Take 9 crystals that contain zinc. Their band gaps were worked out with optB86b-vdW+U in VASP, and that is what the table shows. The crystal structures were relaxed beforehand with r2SCAN, and these calculations start from those structures. The mean atomic mass isn't a result of the calculations. It follows directly from the formula.

| crystal | mean atomic mass (u) | band gap (eV) |
|---|---|---|
| ZnCd5Te6 (P3m1) | 116.1 | 0.59 |
| ZnCd5Se6 (P3m1) | 91.8 | 0.50 |
| ZnCd5S6 (P3m1) | 68.3 | 1.09 |
| Zn6Se5S (P31m) | 68.3 | 1.76 |
| ZnS (wurtzite) | 48.7 | 2.61 |
| ZnS (R3m) | 48.7 | 2.45 |
| Mg2ZnO3 (P6_3/mmc) | 27.0 | 2.60 |
| Mg2ZnO3 (P-6m2) | 27.0 | 2.40 |
| Mg2ZnO3 (P-3m1) | 27.0 | 2.66 |

If you sort by band gap, the mean atomic masses tend to drop as you go, so a larger band gap mostly goes with a lower mean atomic mass. An exception is ZnS (wurtzite): its band gap is larger than that of Mg2ZnO3 (P-6m2) (2.61 eV against 2.40 eV), yet its mean atomic mass is higher (48.7 u against 27.0 u).